For this exercise we take 9 crystals that contain palladium and tabulate their maximum zone-centre phonon frequency without LO shift and longitudinal speed of sound. Every value was calculated with SevenNet-l3i5, using SevenNet 0.13.0.

```
crystal       structure  max. phonon at Γ, no LO shift (cm⁻¹)  longitudinal speed of sound (km/s)
Ag3Pd3Sn2          Pmm2                                 164.8                                 3.8
Ag2Pd7            P-31m                                 181.1                                 4.4
Cd7Pd3            Im-3m                                 188.0                                 3.0
Fe2Pd3Pt3          P4mm                                 214.1                                 4.7
VPd3         Cu3Au type                                 227.8                                 5.1
CoPdSi         P6_3/mmc                                 358.3                                 5.7
Ni6Pd2Si3Ge          Pm                                 378.1                                 4.9
NiPd2RuSi4           Pm                                 393.1                                 5.6
NaScPd6O8          Pm-3                                 491.1                                 5.2
```

At one end of the range of maximum zone-centre phonon frequencies without LO shift stands NaScPd6O8, with 491.1 cm⁻¹. At the other end is Ag3Pd3Sn2, with 164.8 cm⁻¹. As a general tendency, where the maximum zone-centre phonon frequency without LO shift is higher, the longitudinal speed of sound is higher too. Compare NaScPd6O8 with CoPdSi: NaScPd6O8 has the higher maximum zone-centre phonon frequency without LO shift, 491.1 cm⁻¹ as against 358.3 cm⁻¹, and yet its longitudinal speed of sound (5.2 km/s) is lower than that of CoPdSi (5.7 km/s). If we group together the 3 crystals that contain silicon, their maximum zone-centre phonon frequencies without LO shift average 376.5 cm⁻¹. The other crystals average 244.5 cm⁻¹.